Calculated elastic constant C13, Debye temperature and formation energy of crystals that contain aluminium

For 16 crystals that contain aluminium, the elastic constant C13, Debye temperature and formation energy were computed with PBEsol, using Quantum ESPRESSO 7.5. The results are given in the table.

```
crystal            C13 (GPa)  elastic Debye temperature (K)  formation energy (eV/atom)
ZnAl2Se4 (I-4)          33.5                          279.7                     −0.7913
AlInAsP (P3m1)          36.5                          325.7                     −0.3308
BaAlSiH (P3m1)          27.6                          389.3                     −0.4799
AlGa2AsP2 (I-4m2)       58.2                          411.4                     −0.4247
NbAlIr2 (P4/mmm)       196.4                          421.3                     −0.7901
Al2TeC (I-42d)          77.7                          437.0                     −0.1505
GaAlP2 (P3m1)           41.7                          466.2                     −0.4847
GaAlP2 (P-4m2)          63.7                          472.1                     −0.4891
Al2GaAsN2 (I-4m2)      111.2                          490.9                     −0.5529
YAlO3 (R32)            122.8                          602.4                     −3.1945
ScAlN2 (P-4m2)         143.7                          603.7                     −1.5036
ScAl2GaN4 (I-4)        152.5                          646.2                     −1.2658
ScAlGa2O6 (R3)         122.7                          667.4                     −2.6172
Al3InO6 (R3)           112.2                          746.4                     −2.6967
MgAl2GeN4 (I-4)        143.4                          759.1                     −1.0642
YAlN2 (P4/mmm)         101.7                          759.2                     −1.1675
```

The Debye temperature ranges from 279.7 K for ZnAl2Se4 to 759.2 K for YAlN2. The Debye temperature and the formation energy tend to move in opposite directions here: a higher Debye temperature usually comes with a lower formation energy.

Al2TeC and ZnAl2Se4 go against this trend. Al2TeC has the higher Debye temperature of the two (437.0 K against 279.7 K), yet its formation energy (−0.1505 eV/atom) is higher than that of ZnAl2Se4 (−0.7913 eV/atom). Compare Al3InO6 and MgAl2GeN4. Their Debye temperatures are almost equal, 746.4 K and 759.1 K, while the formation energy is −2.6967 eV/atom for Al3InO6 and −1.0642 eV/atom for MgAl2GeN4.